Crystals that contain molybdenum compared by mean nearest-neighbour distance and phonon-limited resistivity at 300 K

Take 10 crystals that contain molybdenum. Their mean nearest-neighbour distance and phonon-limited resistivity at 300 K, as listed below, were obtained from r2SCAN calculations in the unnamed plane-wave code.

| crystal | structure | mean nearest-neighbour distance (Å) | resistivity from phonons at 300 K (μΩ cm) |
|---|---|---|---|
| HfTi2MoN4 | Pmm2 | 2.1453 | 55 |
| Mo3Si | Pm-3n | 2.5146 | 13 |
| Al2WMo5 | P-4m2 | 2.5454 | 23 |
| HfMoSi | Ima2 | 2.6069 | 50 |
| Co2WMo | Cmmm | 2.6163 | 7 |
| Mo3Sn | Pm-3n | 2.6220 | 18 |
| CuPtMo2 | Pmm2 | 2.6651 | 21 |
| WMo | CsCl type | 2.7356 | 6 |
| CuMo3 | Cu3Au type | 2.7399 | 11 |
| TaNbMo4 | Cmmm | 2.7457 | 4 |

In the table, HfTi2MoN4 has the highest phonon-limited resistivity at 300 K. That value is 55 μΩ cm. At the other end sits TaNbMo4, with 4 μΩ cm. Put the phonon-limited resistivity at 300 K next to the mean nearest-neighbour distance. Where the phonon-limited resistivity at 300 K is higher, the mean nearest-neighbour distance is mostly smaller. Not every pair follows this. For HfMoSi, the phonon-limited resistivity at 300 K is 50 μΩ cm, above the 13 μΩ cm of Mo3Si. But the mean nearest-neighbour distance of HfMoSi is 2.6069 Å, which is larger than the 2.5146 Å of Mo3Si.